## Calculated band gaps of crystals that contain tin

WC calculations in FLEUR MaX-R8.1 gave the band gaps listed here for 8 crystals that contain tin. Structures: relaxed with rVV10 before these calculations. The mean atomic mass follows directly from the formula.

```
crystal     structure  band gap (eV)  mean atomic mass (u)
SnO       zinc blende           0.00                 67.35
SnO         rock salt           0.00                 67.35
HgSnTeSe          R3m           0.00                131.47
CuSnO2           P4mm           0.00                 53.56
SnO            P4/nmm           0.33                 67.35
GeSnTeSe          R3m           0.44                 99.48
CdSnO2           P4mm           0.72                 65.78
SnO            Pmn2_1           1.38                 67.35
```

Here band gap and mean atomic mass vary without a clear connection.